### Table of surface energy, work function and density of states near the Fermi level for films with (100) faces

This page collects the calculated surface energy, work function and density of states near the Fermi level of 9 films with (100) faces, obtained with PW91 in SIESTA 5.4.2.

| crystal | crystal structure | film | surface energy (J/m²) | work function (eV) | DOS within 0.2 eV of the Fermi level (states/eV per atom) |
|---|---|---|---|---|---|
| MnO2(100) | rutile | 11.1 Å | 1.028 | 6.8 | 0.24 |
| Li2NiAuO4(100) | I-4m2 | 10.8 Å | 0.341 | 5.0 | 0.43 |
| TiPdSi2(100) | Pmn2_1 | 7.8 Å | 1.147 | 4.5 | 0.53 |
| CuAu3Sn4(100) | C2/m | 11.0 Å | 0.935 | 4.2 | 0.52 |
| TiW4(100) | C2/m | 12.8 Å | 3.456 | 4.0 | 0.71 |
| Al2CuAg(100) | Imm2 | 8.7 Å | 1.054 | 3.9 | 0.38 |
| TiCu(100) | P4/nmm | 6.2 Å | 2.254 | 3.1 | 1.07 |
| HfTiN(100) | Pmn2_1 | 7.9 Å | 2.502 | 2.7 | 0.82 |
| LaCuSbO(100) | P4/nmm | 6.1 Å | 0.812 | 2.5 | 0.14 |

On the whole, the surface energy is higher where the density of states near the Fermi level is higher. One exception is Li2NiAuO4(100) compared with MnO2(100): a higher density of states near the Fermi level (0.43 states/eV per atom against 0.24 states/eV per atom), but a lower surface energy (0.341 J/m² against 1.028 J/m²). A further exception: with 0.52 states/eV per atom against 0.38 states/eV per atom, CuAu3Sn4(100) has a higher density of states near the Fermi level than Al2CuAg(100), yet a lower surface energy (0.935 J/m² against 1.054 J/m²).